The table below collects the maximum atomic spin moments for 6 crystals of space group Fd-3m, computed with PBE in SIESTA. Before any of these calculations, the crystal structures had been relaxed with PBEsol, which is another method. Unlike the other columns, the mean atomic mass follows from the formula alone.

\begin{tabular}{lrr}
\hline
crystal & mean atomic mass (u) & max. spin moment of an atom (μB) \\
\hline
Fe3N4 & 31.9 & 1.564 \\
Co & 58.9 & 1.761 \\
Fe3S4 & 42.3 & 1.733 \\
Fe3C4 & 30.8 & 1.441 \\
NiPd & 82.6 & 0.815 \\
Fe3O4 & 33.1 & 3.539 \\
\hline
\end{tabular}

If we look down the maximum atomic spin moment column, Fe3O4 has the largest maximum atomic spin moment, 3.539 μB, while NiPd has the smallest maximum atomic spin moment, 0.815 μB. Knowing the mean atomic mass of one of these crystals wouldn't let us guess its maximum atomic spin moment with any confidence.